We calculated the effective hole mass and band gap of 17 crystals that contain oxygen with rSCAN, using VASP. The table collects the results. The mean atomic mass is not a calculated result. It follows from the formula.

```
crystal,structure,mean atomic mass (u),hole mass (mₑ),band gap (eV)
HfTiPb2O6,P4mm,73.68,0.548,2.75
ZrSnPb2O6,P4mm,72.03,0.708,2.77
ZrTiO4,R-3m,33.85,0.725,2.10
Zr2SnPb3O9,Amm2,71.12,0.817,3.23
Al3InO4,Amm2,32.47,0.977,2.43
LaAlO3,P3m1,42.78,1.171,2.82
BaZrGa2O6,P4/mmm,46.40,1.181,1.92
Ca2TaAlO6,P4/mmm,38.41,1.216,2.04
Si2GeSnO8,Immm,31.29,1.335,3.30
HfSi3O8,C2/m,32.56,1.512,4.11
Zr2GeSnO8,Cmm2,41.81,1.884,3.13
SrHfO3,I4/mcm,62.82,2.173,4.66
ScHO2,Pnma,19.49,2.371,5.21
CaSnB2O6,R-3,27.64,2.525,4.73
BaW2PbO8,I-4,70.02,2.821,4.00
Sc2SnPbO6,R-3,51.18,6.438,3.74
KClO3,P2_1/m,24.51,6.499,6.03
```

The band gap ranges from 1.92 eV for BaZrGa2O6 up to 6.03 eV for KClO3. Crystals with a larger effective hole mass mostly have a larger band gap too. ZrSnPb2O6 and BaZrGa2O6 are one counterexample. The effective hole mass of BaZrGa2O6 (1.181 mₑ) is larger than that of ZrSnPb2O6 (0.708 mₑ), but the band gap of BaZrGa2O6 (1.92 eV) is smaller than that of ZrSnPb2O6 (2.77 eV). Sc2SnPbO6 (effective hole mass 6.438 mₑ) and KClO3 (effective hole mass 6.499 mₑ) are nearly level in effective hole mass. In band gap they differ clearly, 3.74 eV against 6.03 eV. Some of these crystals exist only on paper, and calculations like these do not tell whether all of them can be made.